The following table reports calculated outward shift of the neighbours and defect formation energy for 9 point defects in crystals that contain arsenic. The calculations were made with MACE-MPA-0, and MACE 0.3.16 was used throughout.

| crystal | crystal structure | defect | mean outward shift of neighbours (Å) | defect formation energy (eV) |
|---|---|---|---|---|
| Ga2InAs3 | Pmm2 | Ga-on-In antisite, cell of 24 atoms | −0.125 | −0.2 |
| In4AsP3 | Amm2 | P-on-As antisite, cell of 32 atoms | −0.068 | 0.0 |
| Ga3Sb2As | Imm2 | Sb-on-As antisite, cell of 30 atoms | 0.134 | 0.3 |
| Ca3VAs2C | P-6m2 | As vacancy, cell of 27 atoms | 0.005 | 0.5 |
| Al2Ga2Sb2AsP | Pm | Al-on-Sb antisite (site 2 of 2), cell of 32 atoms | −0.103 | 1.2 |
| In3As2P | P3m1 | P vacancy, cell of 23 atoms | −0.329 | 1.8 |
| AlInAs2 | R3m | As vacancy (next to 1 Al and 3 In), cell of 27 atoms | −0.470 | 1.8 |
| AlIn2As2P | Cm | P vacancy, cell of 35 atoms | −0.422 | 2.3 |
| Al4AsP3 | Pm | Al vacancy (site 8 of 8), cell of 31 atoms | −0.185 | 3.7 |

The highest defect formation energy in the table belongs to the Al vacancy in Al4AsP3 (3.7 eV). The lowest is that of the Ga-on-In antisite in Ga2InAs3 (−0.2 eV). Crystals with a higher defect formation energy tend, on the whole, to have a smaller outward shift of the neighbours.

An exception is found in the As vacancy in Ca3VAs2C and the Ga-on-In antisite in Ga2InAs3. The defect formation energy of the As vacancy in Ca3VAs2C is higher (0.5 eV against −0.2 eV), but its outward shift of the neighbours, at 0.005 Å, is larger than that of the Ga-on-In antisite in Ga2InAs3, at −0.125 Å. The same irregularity appears in the comparison of the Al vacancy in Al4AsP3 with the As vacancy in AlInAs2. Here the defect formation energy of the Al vacancy in Al4AsP3 (3.7 eV) is higher than that of the As vacancy in AlInAs2 (1.8 eV), and yet the outward shift of the neighbours of the Al vacancy in Al4AsP3 is larger, −0.185 Å against −0.470 Å. A mean defect formation energy of 2.2 eV is found for the 4 crystals that contain aluminium, and one of 0.5 eV for all other crystals in the table. Only neutral defects are treated, and the pure elements serve as the reservoirs with which atoms are exchanged.